Computed values of maximum zone-centre phonon frequency without LO shift, c-axis Drude plasma energy and formation energy for crystals that contain copper

This table contains 10 crystals that contain copper together with their maximum zone-centre phonon frequency without LO shift, c-axis Drude plasma energy and formation energy. None of the values were taken from elsewhere, since I calculated all of them with PBEsol in VASP.

```json
[
  {"crystal": "Al4CuMo (I4/mmm)", "max. phonon at Γ, no LO shift (cm⁻¹)": 413.78, "c-axis Drude plasma energy (eV)": 4.6, "formation energy (eV/atom)": -0.1829},
  {"crystal": "CuMo (P4/nmm)", "max. phonon at Γ, no LO shift (cm⁻¹)": 281.32, "c-axis Drude plasma energy (eV)": 4.7, "formation energy (eV/atom)": 0.2494},
  {"crystal": "Al3Cu2Rh (P4/mmm)", "max. phonon at Γ, no LO shift (cm⁻¹)": 351.74, "c-axis Drude plasma energy (eV)": 4.8, "formation energy (eV/atom)": -0.5006},
  {"crystal": "Ga4CuIr (I422)", "max. phonon at Γ, no LO shift (cm⁻¹)": 284.98, "c-axis Drude plasma energy (eV)": 5.1, "formation energy (eV/atom)": -0.2532},
  {"crystal": "Cu2W (P6/mmm)", "max. phonon at Γ, no LO shift (cm⁻¹)": 270.99, "c-axis Drude plasma energy (eV)": 5.9, "formation energy (eV/atom)": 0.3655},
  {"crystal": "NiCu2Ag (P4mm)", "max. phonon at Γ, no LO shift (cm⁻¹)": 259.14, "c-axis Drude plasma energy (eV)": 6.0, "formation energy (eV/atom)": 0.1075},
  {"crystal": "TiCu2 (P6/mmm)", "max. phonon at Γ, no LO shift (cm⁻¹)": 248.30, "c-axis Drude plasma energy (eV)": 6.1, "formation energy (eV/atom)": -0.1197},
  {"crystal": "CuAgPdSb (P3m1)", "max. phonon at Γ, no LO shift (cm⁻¹)": 201.57, "c-axis Drude plasma energy (eV)": 6.3, "formation energy (eV/atom)": 0.1032},
  {"crystal": "InCuAu2 (P3m1)", "max. phonon at Γ, no LO shift (cm⁻¹)": 208.16, "c-axis Drude plasma energy (eV)": 6.7, "formation energy (eV/atom)": 0.0569},
  {"crystal": "SrCuAuGe2 (I-4m2)", "max. phonon at Γ, no LO shift (cm⁻¹)": 216.43, "c-axis Drude plasma energy (eV)": 6.7, "formation energy (eV/atom)": -0.4604}
]
```

There is a rough trend in the table. The crystals with a higher maximum zone-centre phonon frequency without LO shift usually have a lower c-axis Drude plasma energy. I noticed at least one case that does not fit. With 216.43 cm⁻¹, the maximum zone-centre phonon frequency without LO shift of SrCuAuGe2 is higher than the 201.57 cm⁻¹ of CuAgPdSb, but the c-axis Drude plasma energy of SrCuAuGe2 is higher, at 6.7 eV against 6.3 eV.